# A table of crystals that contain germanium with their formation energy, minimum direct gap and mean nearest-neighbour distance

Calculations with r2SCAN in VASP supply the formation energy, minimum direct gap and mean nearest-neighbour distance of 15 crystals that contain germanium, and these values make up the table below.

| crystal | structure | formation energy (eV/atom) | minimum direct gap (eV) | mean nearest-neighbour distance (Å) |
|---|---|---|---|---|
| Ca2Ge | antifluorite | -0.71 | 0.83 | 3.11 |
| GeSnTe2 | R-3m | -0.13 | 0.28 | 3.05 |
| Ge2SnS3 | Cm | -0.25 | 0.54 | 2.52 |
| SiGe2 | C2/c | 0.01 | 0.88 | 2.39 |
| Si3Ge | P-4m2 | 0.01 | 0.86 | 2.37 |
| TiGeSn2Se4S4 | C2 | -0.57 | 1.34 | 2.32 |
| Ge4SnC | P2_1 | 0.31 | 0.67 | 2.19 |
| SiGeS4 | I-4 | -0.59 | 3.01 | 2.15 |
| Ge5SnN8 | R-3m | -0.02 | 1.76 | 1.94 |
| Ti2GePbO6 | P4mm | -2.49 | 2.72 | 1.94 |
| Zr2SiGeO8 | C2/m | -2.91 | 1.87 | 1.87 |
| ZrGeO4 | I4_1/a | -2.85 | 4.67 | 1.85 |
| ZnGeO3 | R-3c | -1.54 | 1.96 | 1.79 |
| Si3GeO8 | C2/m | -2.64 | 4.82 | 1.77 |
| ZrGe2O6 | C222 | -2.30 | 4.81 | 1.77 |

A general tendency may be observed here: the larger the mean nearest-neighbour distance, the smaller, as a rule, the minimum direct gap. Consider, as a counterexample, SiGe2 and Ge4SnC. The mean nearest-neighbour distance is 2.39 Å for SiGe2 and 2.19 Å for Ge4SnC, whereas the minimum direct gap is 0.88 eV and 0.67 eV, so the minimum direct gap of SiGe2 is larger despite its larger mean nearest-neighbour distance. Calculations of this kind leave open whether every one of these crystals can be made, and some of them exist only on paper.